**Crystals of space group C2, calculated Debye temperature, bulk modulus and mean nearest-neighbour distance**

The table lists Debye temperature, bulk modulus and mean nearest-neighbour distance for 18 crystals of space group C2, calculated with MACE-MPA-0 in MACE 0.3.16.

| crystal | elastic Debye temperature (K) | bulk modulus (GPa) | mean nearest-neighbour distance (Å) |
|---|---|---|---|
| Cu4AgSn | 240 | 109 | 2.65 |
| Ti2SiGeO8 | 259 | 17 | 1.71 |
| LaScSi2O7 | 529 | 133 | 1.75 |
| ZnAg2SiSe2S2 | 217 | 51 | 2.33 |
| MgZnCd2Hg2Te6 | 157 | 36 | 2.80 |
| LuYSc2Ta4O16 | 408 | 159 | 1.96 |
| Al8Cu3Ir | 381 | 123 | 2.52 |
| Lu2TaNbO8 | 415 | 159 | 1.97 |
| CoPd5C2 | 265 | 140 | 2.00 |
| MgZn3Si4O12 | 539 | 80 | 1.71 |
| YScSi2O7 | 599 | 141 | 1.74 |
| ZrHf2Si2GeN8 | 455 | 159 | 1.82 |
| Zr2GeO6 | 202 | 18 | 1.86 |
| ZrTaSi2Ge2 | 474 | 171 | 2.66 |
| Sc2B2S5O | 407 | 68 | 1.80 |
| Al8Cu3Ru | 405 | 113 | 2.52 |
| Mg2ZnCdO4 | 519 | 143 | 2.12 |
| Al2Ag2Se3S | 219 | 52 | 2.42 |

In most cases, the bulk modulus increases as the Debye temperature does. MgZn3Si4O12 departs from this. Its Debye temperature is higher than that of LuYSc2Ta4O16 (539 K against 408 K), yet its bulk modulus is lower (80 GPa against 159 GPa). The tendency also fails for LaScSi2O7 and Lu2TaNbO8. With Debye temperature values of 529 K and 415 K, LaScSi2O7 has the higher Debye temperature, yet its bulk modulus, 133 GPa, is lower than that of Lu2TaNbO8, 159 GPa. Similar Debye temperature does not mean similar bulk modulus: Lu2TaNbO8 and Sc2B2S5O have 415 K and 407 K, but 159 GPa and 68 GPa. The 3 crystals that contain silver have a mean Debye temperature of 225 K, the others one of 401 K. The Debye temperature ranges from 157 K for MgZnCd2Hg2Te6 to 599 K for YScSi2O7.